Calculated formation energy, density of states near the Fermi level and density for a set of crystals that contain zirconium

The following table reports calculated values of the formation energy, density of states near the Fermi level and density for 13 crystals that contain zirconium, obtained at the PW91 level in GPAW.

```
crystal    structure  formation energy (eV/atom)  DOS within 0.2 eV of the Fermi level (states/eV per atom)  density (g/cm³)
ZrTiN2         P-6m2                      −1.642                                                        0.3             6.40
Zr3VC4         Pm-3m                      −0.707                                                        0.4             6.40
Zr3NbC4        Pm-3m                      −0.891                                                        0.2             6.89
ZrZn2    cubic Laves                      −0.285                                                        1.3             7.32
ZrTaSi2       P4/mmm                      −0.362                                                        0.5             7.48
Zr3HfC4        Pm-3m                      −0.977                                                        0.1             8.06
ZrCd2    cubic Laves                      −0.027                                                        1.4             8.18
Zr3TaC4        Pm-3m                      −0.911                                                        0.2             8.38
ZrTaGe2       P4/mmm                      −0.325                                                        0.5             9.03
ZrTaB2        P4/mmm                      −0.545                                                        0.3             9.22
ZrHfCN          P3m1                      −1.243                                                        0.3             9.91
ZrTaC2        P4/mmm                      −0.829                                                        0.3            10.25
ZrHfN2         P-6m2                      −1.725                                                        0.3            10.38
```

Taken together, the entries show the formation energy growing with the density of states near the Fermi level in most cases, so that a higher density of states near the Fermi level mostly goes with a higher formation energy. A counterexample is provided by ZrTiN2, whose density of states near the Fermi level is higher than that of Zr3NbC4 (0.3 states/eV per atom against 0.2 states/eV per atom) while its formation energy is lower (−1.642 eV/atom against −0.891 eV/atom). A similar exception appears for ZrHfN2 and Zr3TaC4. Here ZrHfN2 shows the higher density of states near the Fermi level (0.3 states/eV per atom versus 0.2 states/eV per atom), and yet the formation energy of ZrHfN2, −1.725 eV/atom, is lower than the −0.911 eV/atom obtained for Zr3TaC4. Along the series ZrTaC2 −0.829 eV/atom, ZrTaSi2 −0.362 eV/atom, ZrTaGe2 −0.325 eV/atom, where only one element changes down a group of the periodic table, the formation energy rises at every step. A mean formation energy of −1.537 eV/atom is found for the 3 crystals that contain nitrogen, whereas the others reach an average of −0.586 eV/atom. ZrHfN2 has the lowest formation energy in the table, −1.725 eV/atom, whereas that of ZrCd2, −0.027 eV/atom, is the highest.